Each row of the table below is one of 12 films with (010) faces that contain arsenic. The columns give the minimum direct gap, electron affinity and mean nearest-neighbour distance, which we calculated with PBEsol in the unnamed code.

```
crystal	crystal structure	film	minimum direct gap (eV)	electron affinity (eV)	mean nearest-neighbour distance (Å)
CuPbAsO4(010)	P-1	11.4 Å	2.033	3.652	1.814
Ga3AsN2(010)	Cmc2_1	8.9 Å	1.335	4.059	1.984
Sc5Al5In10As4N16(010)	–	8 Å, As at the surface	1.074	4.471	2.031
Al2GaAsP2(010)	Imm2	3.9 Å	1.921	3.734	2.313
Al5As2P3(010)	Imm2	9.8 Å	1.183	4.745	2.372
Ga4SbAsP2(010)	Cm	8.0 Å	1.350	4.118	2.387
Ga2InAsP2(010)	Imm2	18.0 Å	0.896	4.469	2.399
Al4GaAs5(010)	Cm	8.0 Å	1.281	4.288	2.434
Ga5SbAs4(010)	Cm	8.1 Å	1.030	4.030	2.455
Al2GaInSbAs3(010)	Cm	6.2 Å	0.384	4.865	2.493
CdPbAsP(010)	Cc	12.9 Å	0.234	4.666	2.575
GaIn4Sb3As2(010)	Cm	8.9 Å	0.842	3.870	2.636
```

The minimum direct gap was largest for CuPbAsO4(010) at 2.033 eV and smallest for CdPbAsP(010) at 0.234 eV. As a rule, a larger mean nearest-neighbour distance went along with a smaller minimum direct gap in this table. The rule was a tendency, and it had exceptions.

Not all crystals followed this. Compared with Sc5Al5In10As4N16(010), Ga4SbAsP2(010) had a larger mean nearest-neighbour distance, 2.387 Å against 2.031 Å, and still a larger minimum direct gap, 1.350 eV against 1.074 eV. It was also useful to average by group. For the 4 crystals that contain indium, the mean minimum direct gap came to 0.799 eV, compared with 1.296 eV for the remaining crystals.